**Volume per atom and density of crystals of space group I-4m2 that contain sulfur**

For 13 crystals of space group I-4m2 that contain sulfur, the volume per atom and density were calculated with PET-OMat-S using UPET. The values are given below. The mean atomic mass in the table is not a result of the calculations but follows directly from the formula.

| crystal | mean atomic mass (u) | volume per atom (Å³) | density (g/cm³) |
|---|---|---|---|
| Hg5TeS4 | 125.9 | 28.83 | 7.25 |
| Hg5SeS4 | 121.0 | 27.73 | 7.25 |
| Hg3Pb2S5 | 117.6 | 30.45 | 6.42 |
| Cd2HgSe2S | 102.6 | 28.91 | 5.89 |
| Cd5Se2S3 | 81.6 | 27.60 | 4.91 |
| Cd4HgS5 | 81.1 | 26.31 | 5.12 |
| Zn2CdSe2S | 72.2 | 24.33 | 4.93 |
| Zn5TeSe2S2 | 67.7 | 23.30 | 4.82 |
| In2CuPS2 | 64.7 | 23.24 | 4.62 |
| ZnCd2S3 | 64.4 | 24.04 | 4.45 |
| HfTiS4 | 59.1 | 22.33 | 4.39 |
| Al2CuAsS2 | 42.8 | 20.22 | 3.51 |
| TiSeSN2 | 37.4 | 14.55 | 4.27 |

The mean density is 6.39 g/cm³ for the 5 crystals that contain mercury and 4.49 g/cm³ for all others in the table. Where a crystal has a higher density than another, its mean atomic mass is in most cases higher as well. A counterexample is given by Cd4HgS5 and Cd5Se2S3. Although Cd4HgS5 has the higher density (5.12 g/cm³ against 4.91 g/cm³), a lower mean atomic mass is obtained for it (81.1 u against 81.6 u). For Cd5Se2S3, the mean atomic mass is higher than for Cd4HgS5, yet the density is lower. This follows from the volumes per atom, 27.60 Å³ for Cd5Se2S3 against 26.31 Å³ for Cd4HgS5: density is mean atomic mass divided by volume per atom, and the volume ratio exceeds the mass ratio.